The table lists the degree of spin polarisation near the Fermi level and density of states near the Fermi level of 16 crystals of two elements, calculated with PBE in SIESTA 5.4.2. Each structure had first been relaxed with PBEsol. The mean atomic mass is not a calculated result but follows from the formula.

```
crystal    structure  mean atomic mass (u)  degree of spin polarisation (%)  DOS within 0.2 eV of the Fermi level (states/eV per atom)
CoPt       CsCl type                   127                             85.1                                                      1.616
MgTi2       P6_3/mmc                    40                             15.3                                                      1.548
FeNi3           P2/m                    58                             70.5                                                      1.058
Co3Au     Cu3Au type                    93                             75.4                                                      1.029
CoPt         WC type                   127                             64.1                                                      0.961
CoCu            Cmmm                    61                             66.3                                                      0.960
MnPb           P2_13                   131                             42.1                                                      0.927
GaFe3          Fm-3m                    59                             42.5                                                      0.857
YFe5          P6/mmm                    61                             13.6                                                      0.843
CoCu            P2/m                    61                             60.5                                                      0.831
FePt            Imm2                   125                             48.4                                                      0.720
ZrFe2    cubic Laves                    68                             13.8                                                      0.705
Al2Ni3        P4/mmm                    46                             12.8                                                      0.648
CrPb2         P6_222                   155                              0.9                                                      0.581
MnSe       rock salt                    67                             15.5                                                      0.522
GaFe3     Cu3Au type                    59                             39.8                                                      0.428
```

CoPt (CsCl type) has the highest degree of spin polarisation near the Fermi level (85.1 %), while CrPb2 has the lowest degree of spin polarisation near the Fermi level (0.9 %). Where the degree of spin polarisation near the Fermi level is higher, the density of states near the Fermi level is mostly higher too. Compare CoCu (P2/m) with MgTi2: the degree of spin polarisation near the Fermi level is 60.5 % against 15.3 %, so higher for CoCu (P2/m), while the density of states near the Fermi level of CoCu (P2/m) is lower, 0.831 states/eV per atom against 1.548 states/eV per atom. A further exception is GaFe3 (Cu3Au type) against YFe5. GaFe3 (Cu3Au type) has the higher degree of spin polarisation near the Fermi level (39.8 % against 13.6 %), yet its density of states near the Fermi level, at 0.428 states/eV per atom, is lower than the 0.843 states/eV per atom of YFe5. Crystals that contain cobalt (5 in the table) average 70.3 % in degree of spin polarisation near the Fermi level, and the rest 28.7 %.